Calculated elastic constant C11, density and lattice parameter a of crystals of space group P-43m that contain tellurium

For 6 crystals of space group P-43m that contain tellurium, the elastic constant C11, density and lattice parameter a were calculated with PET-MAD-S 1.6, using UPET. The results are given in the table below. Unlike the other columns, the mean atomic mass comes from the formula alone, not from the calculations.

```json
[
  {"crystal": "Zn4Te3Se", "C11 (GPa)": 70.79, "density (g/cm³)": 5.56, "mean atomic mass (u)": 90.4, "a (Å)": 5.9998},
  {"crystal": "Zn3CdTe4", "C11 (GPa)": 61.46, "density (g/cm³)": 5.65, "mean atomic mass (u)": 102.4, "a (Å)": 6.2214},
  {"crystal": "Mg3CdTe4", "C11 (GPa)": 44.34, "density (g/cm³)": 4.24, "mean atomic mass (u)": 87.0, "a (Å)": 6.4828},
  {"crystal": "CdHg3Te4", "C11 (GPa)": 42.88, "density (g/cm³)": 7.17, "mean atomic mass (u)": 153.1, "a (Å)": 6.5712},
  {"crystal": "Y4As2Te3", "C11 (GPa)": 39.88, "density (g/cm³)": 4.36, "mean atomic mass (u)": 98.7, "a (Å)": 6.9670},
  {"crystal": "Y4Sb2Te3", "C11 (GPa)": 27.23, "density (g/cm³)": 4.52, "mean atomic mass (u)": 109.1, "a (Å)": 7.1211}
]
```

Ranking the crystals by lattice parameter a gives precisely the opposite order to ranking them by elastic constant C11. At the upper end of the elastic constant C11 values is Zn4Te3Se, with 70.79 GPa. At the lower end is Y4Sb2Te3, with 27.23 GPa.